For 14 crystals that contain gallium, mean nearest-neighbour distance and shear modulus were calculated with PET-OMat-S using UPET. The results are listed below.

```
crystal          structure  mean nearest-neighbour distance (Å)  shear modulus (GPa)
Al2GaBN4               I-4                                1.739                  146
Ga2Fe3Co3C            P4mm                                2.176                   83
AlGaIn2N4            P-42m                                1.998                   81
AlGa2As2P             P3m1                                2.433                   41
AlGa2SbP2            I-4m2                                2.455                   37
GaIn5P6               P31m                                2.498                   34
Al2Ga3Sb2As3           R3m                                2.529                   32
AlGaCu        half-Heusler                                2.504                   31
Ga3In3As5P            Pmm2                                2.522                   30
Hf3Ga2W3               R32                                2.672                   26
Al3GaAu2              Pmmm                                2.684                   22
Ce2GaSb4As            Cmmm                                3.139                   18
ScGaCu2Se4             I-4                                2.464                   17
AlGa2In5Te8             C2                                2.826                   12
```

Shear modulus and mean nearest-neighbour distance tend to move in opposite directions: where shear modulus is higher, mean nearest-neighbour distance is usually smaller. Al2Ga3Sb2As3 and ScGaCu2Se4 do not fit this pattern. Shear modulus is higher for Al2Ga3Sb2As3 (32 GPa against 17 GPa), while its mean nearest-neighbour distance is larger (2.529 Å against 2.464 Å). The largest mean nearest-neighbour distance in the table belongs to Ce2GaSb4As at 3.139 Å, the smallest to Al2GaBN4 at 1.739 Å.

Whether each of these crystals can actually be made is not settled by calculations of this kind. Some of them exist only on paper.